Collected here are the density, volume per atom and formation energy of 10 crystals of space group Pnma, as obtained from SevenNet-0 calculations in SevenNet. Derived from the formula alone, the mean atomic mass is not a calculated result.

```
crystal	density (g/cm³)	volume per atom (Å³)	formation energy (eV/atom)	mean atomic mass (u)
YPt	10.5	22.43	-1.27	142.0
Pt2Si	15.3	15.16	-0.64	139.4
Pd2Si	9.2	14.56	-0.68	80.3
YCu	5.9	21.60	-0.27	76.2
LaLuO3	8.2	14.71	-3.61	72.4
CuAsS	4.8	19.84	-0.18	56.8
CdSnO3	7.3	12.68	-1.45	55.8
Ni2Si	7.4	10.94	-0.56	48.5
NiSi	5.9	12.18	-0.52	43.4
SrF2	4.5	15.38	-3.88	41.9
```

With 15.3 g/cm³, Pt2Si shows the highest density of the set, whereas SrF2, at 4.5 g/cm³, shows the lowest density. In most cases, a crystal with a higher density also has a higher mean atomic mass. Compared with YCu, Ni2Si has the higher density (7.4 g/cm³ against 5.9 g/cm³). Even so, its mean atomic mass is lower: 48.5 u against 76.2 u. Despite having heavier atoms, YCu is less dense than Ni2Si. This follows entirely from the room those atoms occupy: 21.60 Å³ per atom, whereas Ni2Si needs only 10.94 Å³.